### Table of volume per atom and net spin moment per atom for crystals of four elements

This table gives the volume per atom and net spin moment per atom of 6 crystals of four elements. The values are results of calculations with r2SCAN+rVV10 in the unnamed code. One column differs in kind. The mean atomic mass follows from the formula and is not a calculated result.

```
crystal      structure  volume per atom (Å³)  mean atomic mass (u)  net moment per atom (μB)
Ba2LaRuO6          P-1                  15.5                  61.1                     0.300
AlIn2Fe3Co6       Immm                  12.4                  64.8                     1.337
PtMoSeS3            Pm                  20.6                  77.7                     0.005
Ba2TaFeO6        Fm-3m                  13.2                  60.7                     0.500
In2Co6CN         Fm-3m                  11.1                  60.9                     0.691
VCrP2Se8            C2                  23.7                  66.4                     0.417
```

The net spin moment per atom spans a range from 0.005 μB for PtMoSeS3 to 1.337 μB for AlIn2Fe3Co6. The net spin moment per atom and the volume per atom tend to move in opposite directions. Where the net spin moment per atom is larger, the volume per atom is mostly smaller. Compare AlIn2Fe3Co6 and In2Co6CN. The net spin moment per atom of AlIn2Fe3Co6 is larger, at 1.337 μB against 0.691 μB. Yet its volume per atom is larger: 12.4 Å³ against 11.1 Å³.